## Crystals of space group P6/mmm that contain phosphorus: calculated volume per atom and density

The following table summarizes calculated volume per atom and density for 12 crystals of space group P6/mmm that contain phosphorus. The calculations employed PBE as implemented in VASP 6.6.1. The mean atomic mass listed in the table is derived from the composition rather than from the calculations.

```
crystal,volume per atom (Å³),density (g/cm³),mean atomic mass (u)
Hg3P2,57.9,3.8,132.74
Rb3TaP2,27.8,5.0,83.22
RbP2,27.4,3.0,49.14
ScSb2P3,21.7,4.9,63.57
TlPS4,20.8,4.8,60.60
Si2P3,19.7,2.5,29.82
HfNiP2,17.5,7.1,74.78
Ta2AuP3,16.5,10.9,108.63
HfBeP2,16.4,6.3,62.36
Si5P,16.3,2.9,28.57
ScB2P3,12.5,3.5,26.58
BP2,11.9,3.4,24.25
```

A higher mean atomic mass is, for the most part, accompanied by a higher density. One departure from the trend concerns Hg3P2 and HfBeP2: the mean atomic mass of Hg3P2 is higher (132.74 u versus 62.36 u), yet its density (3.8 g/cm³) is lower than that of HfBeP2 (6.3 g/cm³). For Hg3P2 the volume per atom is 57.9 Å³, whereas for HfBeP2 it is 16.4 Å³. This difference outweighs the heavier atoms of Hg3P2, which is consequently the less dense crystal. The density ranges from 2.5 g/cm³ for Si2P3 to 10.9 g/cm³ for Ta2AuP3.